### Calculated minimum direct gap and effective hole mass for crystals that contain oxygen

Below are 8 crystals that contain oxygen. Their minimum direct gap and effective hole mass come from calculations with PBE, run in FLEUR. Before these calculations, each structure had been relaxed with LDA. Unlike the other columns, the mean atomic mass was not computed. It is simply read off from the formula.

```
crystal  structure  mean atomic mass (u)  minimum direct gap (eV)  hole mass (mₑ)
SrCaO2        R-3m                  39.9                    3.561           0.834
CaMg4O5       Immm                  21.7                    4.529           0.835
ScNbO4       P-4m2                  33.6                    2.279           1.270
YNbO4        P-4m2                  41.0                    2.184           1.349
HfGeO4        Cmmm                  52.5                    1.828           1.717
Mg4HgO5       Immm                  37.8                    1.770           2.116
LaNbO4       P-4m2                  49.3                    1.976           3.953
LuGaO3         R3c                  58.5                    3.941           4.287
```

The effective hole mass and the mean atomic mass tend to move together. A crystal with a larger effective hole mass usually has a higher mean atomic mass as well. Not every pair fits. Compare ScNbO4 (effective hole mass 1.270 mₑ, mean atomic mass 33.6 u) with SrCaO2 (effective hole mass 0.834 mₑ, mean atomic mass 39.9 u). The effective hole mass is larger for ScNbO4, and yet the mean atomic mass is lower.

Mg4HgO5 and YNbO4 also go against the tendency. With 2.116 mₑ, the effective hole mass of Mg4HgO5 is larger than the 1.349 mₑ of YNbO4. Its mean atomic mass, however, is lower, at 37.8 u compared with 41.0 u. The series ScNbO4 1.270 mₑ, YNbO4 1.349 mₑ, LaNbO4 3.953 mₑ follows one element down its group. Step by step, the effective hole mass rises. The effective hole mass is largest for LuGaO3 (4.287 mₑ) and smallest for SrCaO2 (0.834 mₑ).